## Sheets that contain chlorine: energy above the bulk, density of states near the Fermi level and band gap

The following table gives energy above the bulk, density of states near the Fermi level and band gap for 9 sheets that contain chlorine. Each value is a calculated one. The method is rev-vdW-DF2, and the program is VASP 6.6.1.

```
crystal          form  energy above the bulk (J/m²)  DOS within 0.2 eV of the Fermi level (states/eV per atom)  band gap (eV)
Fe2PCl   single layer                          0.44                                                      0.743           0.00
MnInPCl      2 layers                          0.39                                                      0.604           0.00
Fe2AsCl      2 layers                          0.37                                                      0.511           0.00
FeCl2        3 layers                          0.24                                                      0.803           0.00
VCl3         2 layers                          0.24                                                      0.974           0.00
TiCl3    single layer                          0.23                                                      0.702           0.00
YCl          2 layers                          0.23                                                      1.650           0.00
CuCl2        5 layers                          0.22                                                      0.416           0.00
CoSnCl6      2 layers                          0.21                                                      0.822           0.00
```

The energy above the bulk is highest for Fe2PCl, at 0.44 J/m². It is lowest for CoSnCl6, at 0.21 J/m². The density of states near the Fermi level and the energy above the bulk appear unrelated in this table. The mean energy above the bulk is 0.35 J/m² for the 3 crystals that contain iron. It is 0.25 J/m² for the remaining ones.